Calculations with SevenNet-0+D3(BJ) in SevenNet gave the density, formation energy and mean nearest-neighbour distance listed here for 11 crystals of space group P-4m2 that contain oxygen. Mean atomic masses come from the formulas, not from the calculations.

| crystal | density (g/cm³) | mean atomic mass (u) | formation energy (eV/atom) | mean nearest-neighbour distance (Å) |
|---|---|---|---|---|
| Zr3HfO8 | 7.1 | 48.35 | −3.46 | 2.0877 |
| Zr3SiO8 | 5.5 | 35.81 | −2.96 | 2.0100 |
| Ba2Sr4SnPbO2 | 5.6 | 98.30 | −1.56 | 2.8309 |
| LuNbO4 | 8.4 | 55.31 | −3.05 | 2.1162 |
| Zr3GeO8 | 5.9 | 39.52 | −2.86 | 2.0395 |
| Rb4Al3GaO8 | 3.8 | 38.78 | −2.42 | 2.1478 |
| NbAlO4 | 5.2 | 30.65 | −2.60 | 1.9238 |
| YNbO4 | 6.0 | 40.97 | −2.97 | 2.1588 |
| ScNbO4 | 5.3 | 33.64 | −2.97 | 2.0479 |
| Zr3TiO8 | 5.6 | 37.46 | −3.27 | 2.0566 |
| Rb4AlGa3O8 | 4.1 | 44.13 | −2.02 | 2.1931 |

The mean nearest-neighbour distance and the mean atomic mass tend to rise together: a larger mean nearest-neighbour distance usually goes with a higher mean atomic mass. Rb4Al3GaO8 departs from this pattern relative to Zr3HfO8. Its mean nearest-neighbour distance is larger, 2.1478 Å against 2.0877 Å, while its mean atomic mass is lower, 38.78 u against 48.35 u.